For 10 crystals of space group Fm-3m, band gap, net spin moment per atom and minimum optical phonon frequency were computed at the PBEsol level using GPAW 26.7.0 and are summarized in the table.

| crystal | band gap (eV) | net moment per atom (μB) | min. optical phonon at Γ (cm⁻¹) |
|---|---|---|---|
| Cs2NaFeF6 | 1.6 | 0.5 | 76.61 |
| GaFe3 | 0.0 | 1.5 | 213.98 |
| Cs2NaNiF6 | 0.0 | 0.1 | −212.29 |
| Rb2VF6 | 0.0 | 0.1 | −325.16 |
| BaMnF6 | 2.5 | 0.4 | −43.32 |
| Rb2MnF6 | 2.6 | 0.3 | 68.54 |
| La2MnGa6 | 0.0 | 0.3 | 89.73 |
| Fe3Si | 0.0 | 1.2 | 265.23 |
| NbFe3 | 0.0 | 1.3 | 234.33 |
| AlFe3 | 0.0 | 1.5 | 217.58 |

The minimum optical phonon frequency ranges from −325.16 cm⁻¹ for Rb2VF6 to 265.23 cm⁻¹ for Fe3Si. In most cases the minimum optical phonon frequency is higher where the net spin moment per atom is larger. Compared with Fe3Si, GaFe3 has a larger net spin moment per atom (1.5 μB against 1.2 μB), while its minimum optical phonon frequency is lower (213.98 cm⁻¹ against 265.23 cm⁻¹). Crystals that contain fluorine (5 in total) show a mean minimum optical phonon frequency of −87.12 cm⁻¹, compared with 204.17 cm⁻¹ for the others. Phonon frequencies with a negative sign correspond to imaginary modes and mark the structure as unstable in its present form.